Calculations with PBEsol in VASP give the formation energy and volume per atom shown here. The set holds 17 crystals of space group P-6m2.

\begin{tabular}{lrr}
\hline
crystal & formation energy (eV/atom) & volume per atom (Å³) \\
\hline
TaV2N3 & -1.33 & 9.203 \\
Ru2Mo3N5 & -0.11 & 10.026 \\
W4MoN5 & -0.35 & 10.074 \\
Ga2CuSiN4 & -0.29 & 10.291 \\
Hf2TaNbN4 & -1.61 & 10.850 \\
Ti3TaNb2C6 & -0.10 & 11.403 \\
Sc2AlInO6 & -2.91 & 11.669 \\
Cu3Si & 0.04 & 11.887 \\
Li2VAgO4 & -1.57 & 11.965 \\
Li2NbAgO4 & -1.65 & 12.717 \\
Li2TaAgO4 & -1.66 & 12.781 \\
ScMn6Si3Sn3 & -0.25 & 14.743 \\
Lu4P2O3 & -2.53 & 16.413 \\
CoCuSn2 & -0.07 & 17.279 \\
Sc7V & 0.13 & 22.225 \\
Eu2Sc2As2C & -0.59 & 23.116 \\
GaIn2TlTe6 & 0.04 & 33.950 \\
\hline
\end{tabular}

In this table, formation energy and volume per atom show no clear relation. Compare the two ends. Sc7V shows the highest formation energy, 0.13 eV/atom. Sc2AlInO6 shows the lowest formation energy, −2.91 eV/atom. Here is a group series: Li2VAgO4 −1.57 eV/atom, Li2NbAgO4 −1.65 eV/atom, Li2TaAgO4 −1.66 eV/atom. The formation energy decreases from each crystal to the next.